Computed band gaps for crystals with the cubic perovskite structure

Listed here are 9 crystals with the cubic perovskite structure together with their band gaps, which were computed with G0W0@PBE using ABINIT. The calculations start from structures that had already been relaxed with PBE. The mean atomic mass needs no calculation of the crystal and is obtained from the formula alone.

| crystal | mean atomic mass (u) | band gap (eV) |
|---|---|---|
| KMgF3 | 24 | 11.0 |
| CsPbF3 | 79 | 4.7 |
| LaAlO3 | 43 | 4.6 |
| BaZrO3 | 55 | 4.5 |
| LaScO3 | 46 | 3.5 |
| CaTiO3 | 27 | 3.3 |
| NaNbO3 | 33 | 2.5 |
| KNbO3 | 36 | 2.3 |
| RbSnBr3 | 89 | 1.2 |

Across these entries, the band gap does not follow the mean atomic mass in any recognizable way. At one end of the range stands KMgF3, whose band gap of 11.0 eV is the largest in the table, and at the other end RbSnBr3, with 1.2 eV.